This entry collects Poisson's ratio, transverse speed of sound and density for 7 crystals of space group P4/mmm that contain tin. None of the values is measured: I calculated all of them in UPET with PET-OMat-S.

| crystal | Poisson's ratio | transverse speed of sound (km/s) | density (g/cm³) |
|---|---|---|---|
| SnPbTeS | 0.295 | 1.814 | 6.6 |
| CaZnSn2 | 0.307 | 1.814 | 5.8 |
| SnPbSe2 | 0.292 | 1.804 | 6.9 |
| CaSn2Pb | 0.303 | 1.635 | 7.1 |
| Al6AuSn | 0.401 | 1.623 | 5.5 |
| InPtSn | 0.386 | 1.447 | 10.3 |
| CoNiSn2 | 0.463 | 0.933 | 9.2 |

I see a general tendency for the transverse speed of sound to be lower in crystals whose Poisson's ratio is higher. Compare CaZnSn2 and SnPbSe2. Although the Poisson's ratio of CaZnSn2 (0.307) is higher than that of SnPbSe2 (0.292), the transverse speed of sound of CaZnSn2 (1.814 km/s) is higher than that of SnPbSe2 (1.804 km/s). The 3 crystals that contain lead have a mean transverse speed of sound of 1.751 km/s. The others average 1.454 km/s.